Band gap and mean nearest-neighbour distance in sheets that contain phosphorus

For 9 sheets that contain phosphorus, the table gives the band gap and mean nearest-neighbour distance as calculated with PBEsol+D3 in SIESTA 5.4.2.

| crystal | form | band gap (eV) | mean nearest-neighbour distance (Å) |
|---|---|---|---|
| SiP | single layer | 1.811 | 2.28 |
| Cd2PCl | 3 layers | 0.000 | 2.52 |
| SiGe5P6 | single layer | 1.587 | 2.34 |
| Si2GeP3 | single layer | 1.732 | 2.29 |
| AgBiPCl | 3 layers | 0.000 | 2.67 |
| Si5GeP6 | single layer | 1.763 | 2.28 |
| SrPbPI | single layer | 1.234 | 2.97 |
| GeP | single layer | 1.662 | 2.36 |
| SrPbPBr | single layer | 1.507 | 2.89 |

Crystals with a larger band gap mostly have a smaller mean nearest-neighbour distance. The tendency fails for SrPbPBr against Cd2PCl: the band gap of SrPbPBr is larger (1.507 eV versus 0.000 eV), and still its mean nearest-neighbour distance is larger (2.89 Å versus 2.52 Å).